Calculations with WC in SIESTA gave the formation energy, transverse speed of sound and shear modulus listed here. The table holds 8 crystals that contain sodium.

| crystal | formation energy (eV/atom) | transverse speed of sound (km/s) | shear modulus (GPa) |
|---|---|---|---|
| NaGe2 (CdI2 type) | -0.05 | 2.03 | 16.11 |
| Na4HgAs2 (R-3m) | -0.42 | 1.73 | 11.29 |
| Na4HgSb2 (R-3m) | -0.36 | 1.51 | 8.80 |
| Na2YTe2F (Cmmm) | -1.71 | 2.23 | 20.15 |
| NaLiCu2Se2 (P4mm) | -0.63 | 2.01 | 20.08 |
| KNa2Cl3 (Immm) | -2.02 | 2.38 | 11.86 |
| KNa3O2 (Pn-3m) | -1.21 | 2.63 | 16.37 |
| NaSbSe2 (R-3m) | -0.69 | 2.17 | 22.86 |

- The transverse speed of sound ranges from 1.51 km/s for Na4HgSb2 to 2.63 km/s for KNa3O2.
- As a rule, a higher formation energy comes with a lower transverse speed of sound. The rule is not strict.
- The tendency does not hold for NaGe2 and Na4HgAs2. The formation energy is -0.05 eV/atom for NaGe2 and -0.42 eV/atom for Na4HgAs2. The transverse speed of sound is 2.03 km/s for NaGe2 and 1.73 km/s for Na4HgAs2, so higher for NaGe2.